### Computed minimum optical phonon frequency, mean nearest-neighbour distance and minimum direct gap across crystals of four elements

Below are 9 crystals of four elements with their minimum optical phonon frequency, mean nearest-neighbour distance and minimum direct gap, as calculated using Quantum ESPRESSO 7.5 with PBEsol.

| crystal | structure | min. optical phonon at Γ (cm⁻¹) | mean nearest-neighbour distance (Å) | minimum direct gap (eV) |
|---|---|---|---|---|
| AlGa2SbAs2 | I-4m2 | 57.28 | 2.50 | 0.27 |
| LaAlInN3 | P3m1 | 61.59 | 2.27 | 0.61 |
| CsAgClF | P4/mmm | −152.39 | 2.56 | 0.82 |
| Zn4Te2SeS | P-42m | 59.29 | 2.44 | 0.90 |
| AlB4As4N | R3m | 82.71 | 1.95 | 0.94 |
| BaSrPI | R3m | 58.90 | 3.17 | 1.32 |
| MgHfIn2O6 | P-3m1 | 63.37 | 2.08 | 1.49 |
| Sc2AlInN4 | P-4m2 | 103.13 | 2.04 | 1.77 |
| CaLaAlO4 | I4mm | 131.82 | 2.04 | 3.39 |

At the top of the minimum direct gap range sits CaLaAlO4 with 3.39 eV. At the bottom is AlGa2SbAs2 with 0.27 eV. Crystals with a larger minimum direct gap mostly have a higher minimum optical phonon frequency as well, though not in every case. Against the tendency, BaSrPI shows a larger minimum direct gap than LaAlInN3 (1.32 eV vs. 0.61 eV), while its minimum optical phonon frequency is lower (58.90 cm⁻¹ vs. 61.59 cm⁻¹). Per the usual convention, the table gives imaginary phonon frequencies as negative numbers. Should any appear for a structure, that structure is unstable in the form listed.